**Results for crystals that contain copper: Young's modulus and density**

Below are the Young's modulus and density of 8 crystals that contain copper. They were calculated with VASP 6.6.1, using PBEsol. The mean atomic mass required no calculation. It was determined from the formula of each crystal.

```
crystal	Young's modulus (GPa)	mean atomic mass (u)	density (g/cm³)
CuIr (P4/mmm)	222.9	127.9	16.453
Cu6AuPd (Fm-3m)	174.3	85.6	11.363
Cu3Ru (Cu3Au type)	149.8	72.9	10.081
Sc2InCuO4 (P-6m2)	138.1	41.5	5.133
LiCuS (half-Heusler)	113.6	34.2	4.132
Al3Cu (C2/m)	105.9	36.1	4.062
CuAgBr2 (P4/mmm)	34.1	82.8	6.612
AlInCu2Se4 (P-3m1)	33.9	73.1	5.092
```

Of all entries, the Young's modulus of CuIr was highest (222.9 GPa), and that of AlInCu2Se4 was lowest (33.9 GPa). As a tendency, the Young's modulus was higher for crystals with a higher density. CuAgBr2 and LiCuS did not follow this tendency. CuAgBr2 had the higher density of the two (6.612 g/cm³ against 4.132 g/cm³), but its Young's modulus of 34.1 GPa was lower than the 113.6 GPa of LiCuS. A similar density did not mean a similar Young's modulus: Sc2InCuO4 and AlInCu2Se4 had 5.133 g/cm³ and 5.092 g/cm³, yet 138.1 GPa and 33.9 GPa.